# Table of mean nearest-neighbour distance and density, crystals that contain molybdenum

Calculations with PET-OMAD-S in UPET were carried out for 11 crystals that contain molybdenum. The table gives the resulting mean nearest-neighbour distance and density.

```
crystal            mean nearest-neighbour distance (Å)  density (g/cm³)
MoP2 (Cmc2_1)                                     2.27              6.1
NbMoN2 (Pnnm)                                     2.19              8.8
RhMo (R-3m)                                       2.72             11.5
TaMoC2 (R-3m)                                     2.19             11.8
VMoC2 (P4/mmm)                                    2.12              7.4
TaMoCN (P4/mmm)                                   2.16             12.1
Mo3P (I-42m)                                      2.46              9.3
AlMo (P3m1)                                       2.73              6.6
CrMo3C2N2 (P-6m2)                                 2.11              8.5
AlWMo2 (P4_2/mmc)                                 2.53             11.2
W5Mo2 (Fmmm)                                      2.72             16.9
```

Comparing the density with the mean nearest-neighbour distance across the table reveals no clear pattern. The mean nearest-neighbour distance ranges from 2.11 Å for CrMo3C2N2 to 2.73 Å for AlMo.